# Calculated band gap and electron affinity of films with (11-20) faces

Below are the band gap and electron affinity of 7 films with (11-20) faces, obtained from rSCAN calculations in GPAW. Before these calculations, the geometries were relaxed with r2SCAN.

| crystal | crystal structure | film | band gap (eV) | electron affinity (eV) |
|---|---|---|---|---|
| NaBiF4(11-20) | R-3m | 8.0 Å | 4.8 | 1.9 |
| Si2GeSn(11-20) | P3m1 | 4.1 Å, H-capped | 2.8 | 2.9 |
| SrGaSiH(11-20) | P3m1 | 4.2 Å | 0.8 | 3.2 |
| AlAs(11-20) | wurtzite | 18.0 Å | 1.9 | 3.8 |
| GaAlP2(11-20) | P3m1 | 7.7 Å | 2.1 | 3.9 |
| ZnHgTeSe(11-20) | R3m | 6.5 Å | 1.3 | 4.3 |
| In2AsP(11-20) | R3m | 6.3 Å | 0.8 | 4.5 |

The electron affinity broadly decreases as the band gap increases across the table. The trend does not hold for GaAlP2(11-20) relative to SrGaSiH(11-20). The band gap is larger for GaAlP2(11-20) (2.1 eV) than for SrGaSiH(11-20) (0.8 eV), while the electron affinity is larger for GaAlP2(11-20) (3.9 eV) than for SrGaSiH(11-20) (3.2 eV).